**Data set: crystals of space group I-4 and their band gaps**

This exercise uses calculated data for 15 crystals of space group I-4. The table gives band gaps, obtained with r2SCAN+rVV10 in VASP. The geometries used here come from an earlier relaxation with PBEsol. One column is not a calculated result. The mean atomic mass follows from the formula of each crystal.

```
crystal     mean atomic mass (u)  band gap (eV)
Al2AsPO8                   23.99          5.276
ZrHfTi2O8                  41.12          3.622
BaCaTiSnO6                 44.00          3.457
Hf5SiN8                    73.76          2.121
HfSnS4                     70.91          1.855
YGaCu2S4                   51.75          1.665
KAuRe2O8                   61.37          1.613
ZnHgSiSe4                  87.13          1.477
In2CdTe4                  121.78          1.269
HfSnSe4                   102.18          1.190
CuAuRe2O8                  63.41          0.885
Cu2HgSiSe4                 83.96          0.456
HfSnTe4                   134.60          0.293
Tl2CdTe4                  147.37          0.183
CaMgTe2Se8                 79.28          0.000
```

Next we compare the band gap with the mean atomic mass. Crystals with a larger band gap mostly have a lower mean atomic mass. An example against the trend is In2CdTe4 compared with CaMgTe2Se8. With 1.269 eV against 0.000 eV, In2CdTe4 has the larger band gap. Its mean atomic mass, however, is higher: 121.78 u against 79.28 u. We find the same kind of exception for Hf5SiN8 and KAuRe2O8. Here Hf5SiN8 has the larger band gap, 2.121 eV compared with 1.613 eV. Its mean atomic mass should then follow the tendency. Instead, the mean atomic mass of Hf5SiN8 is higher, at 73.76 u compared with 61.37 u for KAuRe2O8.

Not every crystal in this list may be possible to make. Calculations of this kind do not answer that question. Some exist only on paper.